For 9 crystals that contain gallium, the table gives the elastic constant C44 and shear modulus as calculated with PET-OMAD-S+D3(BJ) in UPET.

<table>
<tr><th>crystal</th><th>structure</th><th>C44 (GPa)</th><th>shear modulus (GPa)</th></tr>
<tr><td>Ga2AsP</td><td>P-4m2</td><td>52.8</td><td>40</td></tr>
<tr><td>GaAlN2</td><td>P-4m2</td><td>153.4</td><td>107</td></tr>
<tr><td>Ga4InN5</td><td>I-4m2</td><td>114.2</td><td>84</td></tr>
<tr><td>Ga3AlN4</td><td>P3m1</td><td>88.4</td><td>104</td></tr>
<tr><td>GaBiTeO6</td><td>P312</td><td>71.3</td><td>62</td></tr>
<tr><td>Y2Al2Ga3N7</td><td>R3m</td><td>97.8</td><td>115</td></tr>
<tr><td>GaInP2</td><td>P-4m2</td><td>45.5</td><td>34</td></tr>
<tr><td>AlGa3P4</td><td>P-43m</td><td>58.9</td><td>45</td></tr>
<tr><td>Ga4InP5</td><td>I-4m2</td><td>53.2</td><td>41</td></tr>
</table>

Of the crystals listed, GaAlN2 has the highest elastic constant C44, at 153.4 GPa, and GaInP2 the lowest elastic constant C44, at 45.5 GPa. The shear modulus and the elastic constant C44 tend to increase together across the table. A counterexample is Ga3AlN4, whose shear modulus of 104 GPa is higher than the 84 GPa of Ga4InN5, while its elastic constant C44, 88.4 GPa, is lower than the 114.2 GPa found for Ga4InN5. Averaged over the 4 crystals that contain nitrogen, the elastic constant C44 is 113.5 GPa, against 56.3 GPa for the rest.